Computed work function and mean nearest-neighbour distance for films with (10-10) faces

For 8 films with (10-10) faces, the table gives the work function and mean nearest-neighbour distance as PBE calculations in Quantum ESPRESSO 7.5 yield them.

```
crystal,crystal structure,film,work function (eV),mean nearest-neighbour distance (Å)
NiRu(10-10),R-3m,4.5 Å,4.737,2.4656
NbMnAs2(10-10),–,"9 Å, As at the surface",4.738,2.5105
WAs(10-10),wurtzite,7.9 Å,4.403,2.5238
Ru(10-10),hcp,4.7 Å,4.907,2.5914
TaW2(10-10),P-3m1,7.9 Å,4.282,2.6150
MgRh2Bi(10-10),–,"7 Å, Mg at the surface",3.829,2.6781
YAlPd(10-10),P-62m,6.2 Å,2.943,2.7115
Al(10-10),P6_3/mmc,9.9 Å,4.082,2.8324
```

The mean nearest-neighbour distance and the work function mostly move in opposite directions in this table. One exception involves Ru(10-10) and NiRu(10-10). Although Ru(10-10) has the larger mean nearest-neighbour distance, with 2.5914 Å against 2.4656 Å, its work function of 4.907 eV is larger than that of NiRu(10-10), 4.737 eV. At the top of the range in mean nearest-neighbour distance stands Al(10-10) with 2.8324 Å. At the bottom stands NiRu(10-10) with 2.4656 Å.